Calculations with r2SCAN in GPAW 26.7.0 give the distance to the site's neighbours, density of states near the Fermi level and change in volume per atom for the 12 point defects in crystals that contain titanium in the table below.

| crystal | crystal structure | defect | mean distance to neighbours (Å) | DOS within 0.4 eV of the Fermi level (states/eV per atom) | change in volume (%) |
|---|---|---|---|---|---|
| Zr5TiN6 | P-6m2 | 20% Nb | 2.225 | 0.3 | −2.261 |
| TiNbAlC | P-6m2 | 25% N | 2.137 | 0.4 | −0.973 |
| Ti3Mo3C2N4 | P3m1 | 25% O | 2.183 | 0.5 | −0.118 |
| Hf2TiIrSi4 | Pm | 25% Zr | 2.669 | 0.4 | 0.422 |
| HfTi3C2N2 | Pmmm | 25% O | 2.293 | 0.3 | 0.548 |
| Ti2Cu | I4/mmm | 20% Au | 2.827 | 0.7 | 2.597 |
| Ti3Co3Si2Ge | P-62m | 16.7% Sb | 2.648 | 0.7 | 2.670 |
| Ti5NbRu6 | I4/mmm | 20% Hf | 2.739 | 0.5 | 2.715 |
| TiMn2 | P6_3/mmc | 25% Hf | 2.838 | 1.2 | 2.856 |
| Ti2SeS | Imm2 | 25% Te | 2.653 | 0.3 | 3.358 |
| TiNbPb2O6 | Pmm2 | 16.7% N | 2.294 | 0.0 | 7.174 |
| Ti3TaSi4 | Pmmm | 25% Sn | 2.914 | 0.6 | 8.778 |

As a rule of thumb, a larger distance to the site's neighbours goes with a larger change in volume per atom in this table, with some exceptions. Ti2Cu with 20% Au and TiNbPb2O6 with 16.7% N go against the tendency. Although the distance to the site's neighbours of Ti2Cu with 20% Au is larger (2.827 Å versus 2.294 Å), its change in volume per atom is smaller than that of TiNbPb2O6 with 16.7% N (2.597 % versus 7.174 %). The 3 crystals that contain nitrogen have a mean change in volume per atom of −0.610 %, the others one of 3.289 %. HfTi3C2N2 with 25% O and TiNbPb2O6 with 16.7% N have nearly the same distance to the site's neighbours, 2.293 Å and 2.294 Å, but clearly different changes in volume per atom: 0.548 % and 7.174 %.